### Computed minimum direct gap and electron affinity of sheets that contain tellurium

Collected below are the minimum direct gap and electron affinity of 7 sheets that contain tellurium, obtained from PBE+rVV10L calculations carried out with VASP 6.6.1. Relaxation of the crystal structures had been carried out with PBE+D3(BJ) before the present calculations.

| crystal | form | minimum direct gap (eV) | electron affinity (eV) |
|---|---|---|---|
| BiSbTe2Se | 2 layers | 0.49 | 4.5 |
| Bi2TeSe2 | parallel, Se over Bi | 0.84 | 4.8 |
| GaTe | 3 layers | 0.97 | 4.1 |
| BiSb3Te4Se2 | single layer | 0.98 | 4.3 |
| BiSbTe3 | single layer | 1.03 | 4.3 |
| Ga4TeSe3 | 2 layers | 1.28 | 4.2 |
| WTeSe | 4 layers | 1.40 | 3.5 |

The minimum direct gap ranges from 0.49 eV for BiSbTe2Se to 1.40 eV for WTeSe. Where the electron affinity is larger, the minimum direct gap is usually smaller. The tendency is not without exceptions. Thus BiSbTe3 has a larger electron affinity than GaTe (4.3 eV against 4.1 eV), yet its minimum direct gap is larger: 1.03 eV compared with 0.97 eV. Taken together, the 4 crystals that contain bismuth reach a mean minimum direct gap of 0.83 eV. For the remaining crystals the mean is 1.22 eV.